Crystals of four elements: density and volume per atom

The workflow computed density and volume per atom for 8 crystals of four elements. It used PBEsol as the method and VASP 6.6.1 as the program. The results are collected in the following table. Unlike the other values, the mean atomic mass requires no calculation. The formula determines it. Not all of these crystals are known to be makeable. Some exist only on paper, and calculations of this kind do not settle the question.

\begin{tabular}{lrrrr}
\hline
crystal & structure & density (g/cm³) & volume per atom (Å³) & mean atomic mass (u) \\
\hline
Mg2SiSnSb4 & I-4 & 4.404 & 32.166 & 85.31 \\
In3Au3Sb2N2 & P4mm & 9.958 & 20.126 & 120.69 \\
Al4NiAg2Ir & Pmm2 & 8.147 & 14.638 & 71.82 \\
Sr2NbSbO6 & I4/m & 5.707 & 14.138 & 48.59 \\
CrW2MoO12 & Pmm2 & 5.391 & 13.622 & 44.23 \\
Li2NbAuO4 & P-6m2 & 5.693 & 13.409 & 45.97 \\
Sr2TiIrO6 & P4/mmm & 7.078 & 11.996 & 51.13 \\
TiCrPC & Pm & 5.279 & 11.234 & 35.71 \\
\hline
\end{tabular}

The largest volume per atom in the table is that of Mg2SiSnSb4, 32.166 Å³. The smallest is that of TiCrPC, 11.234 Å³. In this table, a higher mean atomic mass tends to go with a larger volume per atom. The tendency has exceptions. Compare Sr2TiIrO6 with CrW2MoO12. The mean atomic mass is 51.13 u for Sr2TiIrO6 and 44.23 u for CrW2MoO12, so it is higher for Sr2TiIrO6. The volume per atom is 11.996 Å³ for Sr2TiIrO6 and 13.622 Å³ for CrW2MoO12, which is smaller for Sr2TiIrO6. The 3 crystals that contain antimony have a mean volume per atom of 22.143 Å³. The other crystals have a mean volume per atom of 12.980 Å³.